# Results: band gaps of crystals of space group R3m that contain phosphorus

The values of band gaps shown here for 11 crystals of space group R3m that contain phosphorus come from rSCAN calculations carried out in VASP. The geometries used here come from an earlier relaxation with PBEsol. The mean atomic mass depends only on the formula, so it is not an outcome of the calculations.

```json
[
  {"crystal": "Al2AsP", "band gap (eV)": 1.70, "mean atomic mass (u)": 40},
  {"crystal": "Al4GaAs4P", "band gap (eV)": 1.69, "mean atomic mass (u)": 51},
  {"crystal": "AlInP2", "band gap (eV)": 1.68, "mean atomic mass (u)": 51},
  {"crystal": "AlGa4As3P2", "band gap (eV)": 1.34, "mean atomic mass (u)": 59},
  {"crystal": "Ga3In2P5", "band gap (eV)": 1.20, "mean atomic mass (u)": 59},
  {"crystal": "Al8Sb4As3P", "band gap (eV)": 0.83, "mean atomic mass (u)": 60},
  {"crystal": "Al2SbP", "band gap (eV)": 0.77, "mean atomic mass (u)": 52},
  {"crystal": "Al8Sb4AsP3", "band gap (eV)": 0.71, "mean atomic mass (u)": 54},
  {"crystal": "Ga2PN", "band gap (eV)": 0.00, "mean atomic mass (u)": 46},
  {"crystal": "In2PN", "band gap (eV)": 0.00, "mean atomic mass (u)": 69},
  {"crystal": "Al2PN", "band gap (eV)": 0.00, "mean atomic mass (u)": 25}
]
```

Averaged over the 3 entries that contain nitrogen, the band gap comes to 0.00 eV, against 1.24 eV for the remaining crystals. Set against each other, the band gap and the mean atomic mass of these crystals show no clear connection.